### Ionisation energy, minimum direct gap and electron affinity of films with (111) faces

Listed below are 13 films with (111) faces together with their ionisation energy, minimum direct gap and electron affinity. All values were obtained from r2SCAN calculations performed in VASP. Before the present calculations, each structure was relaxed with PBE.

| crystal | crystal structure | film | ionisation energy (eV) | minimum direct gap (eV) | electron affinity (eV) |
|---|---|---|---|---|---|
| K2PdCl6(111) | Fm-3m | 23.0 Å | 7.19 | 1.4 | 5.763 |
| Cs2SnI6(111) | Fm-3m | 13.9 Å | 6.00 | 0.7 | 5.290 |
| Rb2SnBr6(111) | Fm-3m | 19.1 Å | 6.71 | 1.8 | 4.893 |
| Si3Cl(111) | – | 10 Å, H-capped, Cl at the surface | 5.97 | 1.8 | 4.784 |
| Sr3H4Cl2(111) | – | 10 Å, Cl at the surface | 6.74 | 3.7 | 4.299 |
| Si3H(111) | – | 10 Å, H-capped, H at the surface | 4.99 | 2.1 | 3.621 |
| Si(111) | diamond | 6.3 Å, H-capped | 5.10 | 2.3 | 3.429 |
| Ca2BrF3(111) | – | 13 Å, Br at the surface | 7.91 | 4.7 | 3.194 |
| Cs2TeCl6(111) | Fm-3m | 6.2 Å | 6.30 | 3.3 | 3.193 |
| Mg2Pb(111) | antifluorite | 12.0 Å | 3.39 | 0.3 | 3.158 |
| SrH2(111) | – | 10 Å, H at the surface | 4.38 | 3.4 | 2.377 |
| Ca2HF3(111) | – | 13 Å, H at the surface | 6.27 | 5.5 | 1.166 |
| BaF2(111) | fluorite | 14.5 Å | 7.60 | 6.9 | 0.746 |

Values of the electron affinity lie between 0.746 eV, for BaF2(111), and 5.763 eV, for K2PdCl6(111). A larger electron affinity goes, for most of the crystals, with a smaller minimum direct gap. One case that departs from this is Sr3H4Cl2(111), whose electron affinity of 4.299 eV exceeds the 3.158 eV of Mg2Pb(111), while its minimum direct gap of 3.7 eV is larger than the 0.3 eV of Mg2Pb(111).